**Table of formation energy and minimum direct gap for crystals of three elements**

I ran PBE calculations in Quantum ESPRESSO for 16 crystals of three elements. The table gives their formation energy and minimum direct gap. Mean atomic mass needs no calculation here. The formula alone gives it.

| crystal | mean atomic mass (u) | formation energy (eV/atom) | minimum direct gap (eV) |
|---|---|---|---|
| NbInO4 (P2/c) | 45.29 | −2.21 | 3.3 |
| Zn4CdS5 (R3m) | 53.42 | −0.78 | 1.5 |
| ZrTiO4 (P2_1/m) | 33.85 | −3.18 | 2.8 |
| WSnO5 (Pm) | 54.65 | −1.75 | 1.2 |
| LaYO3 (P2_1/m) | 55.16 | −3.43 | 4.1 |
| BaSrF4 (R-3m) | 50.16 | −3.89 | 6.6 |
| GeSnN2 (R3m) | 54.84 | 0.18 | 1.5 |
| MgV2O6 (C2/m) | 24.69 | −2.47 | 2.6 |
| SnSiO4 (F-43m) | 35.13 | −1.93 | 2.8 |
| Sc3AlN4 (C2/m) | 27.23 | −1.67 | 1.4 |
| Li6ZnO4 (P4_2/nmc) | 15.55 | −1.80 | 3.6 |
| Hf3Ge3N8 (R3) | 61.82 | −0.64 | 1.2 |
| ZrHfO4 (P2_1/m) | 55.62 | −3.41 | 4.4 |
| Y3NbO7 (Cmcm) | 42.87 | −3.31 | 3.0 |
| HgSO4 (F-43m) | 49.44 | −0.83 | 1.6 |
| Ga4AsP3 (P3m1) | 55.84 | −0.39 | 0.9 |

For formation energy, GeSnN2 is at the top with 0.18 eV/atom. BaSrF4 is at the bottom with −3.89 eV/atom. Formation energy and minimum direct gap mostly move in opposite directions. Where the formation energy is higher, the minimum direct gap is usually smaller. Li6ZnO4 and ZrTiO4 go against this. Li6ZnO4 has the higher formation energy, −1.80 eV/atom against −3.18 eV/atom. Yet its minimum direct gap is larger, 3.6 eV against 2.8 eV. The mean formation energy is −0.71 eV/atom for the 3 crystals that contain nitrogen. It is −2.26 eV/atom for all others.